For 12 films with (11-20) faces, the density of states near the Fermi level and work function were calculated with PBEsol using CP2K, and the results are given in the following table. The crystal structures had been relaxed with PBE before these calculations were made.

```
crystal          crystal structure   film  DOS within 0.2 eV of the Fermi level (states/eV per atom)  work function (eV)
Mo2N(11-20)                   R-3m  7.3 Å                                                       0.86                 4.2
CuAuSn2(11-20)               P-3m1  8.6 Å                                                       0.47                 4.6
NbN(11-20)                 WC type  4.4 Å                                                       0.79                 3.9
InBP2(11-20)                  P3m1  5.5 Å                                                       0.33                 5.1
Li2ZnSi3(11-20)               P3m1  6.1 Å                                                       0.37                 4.6
CaV2As2(11-20)               P-3m1  5.9 Å                                                       0.69                 3.7
HfAl(11-20)                WC type  9.2 Å                                                       0.69                 3.3
TaWN2(11-20)                 P-6m2  4.4 Å                                                       0.84                 4.1
IrRu(11-20)                WC type  9.6 Å                                                       1.41                 4.9
WSiC2(11-20)                   R3m  7.8 Å                                                       0.41                 4.8
Hf4C3N(11-20)                 R-3m  8.2 Å                                                       0.29                 3.7
TaNbC2(11-20)                 R-3m  9.5 Å                                                       0.38                 4.2
```

No clear relation between the work function and the density of states near the Fermi level was apparent in this table.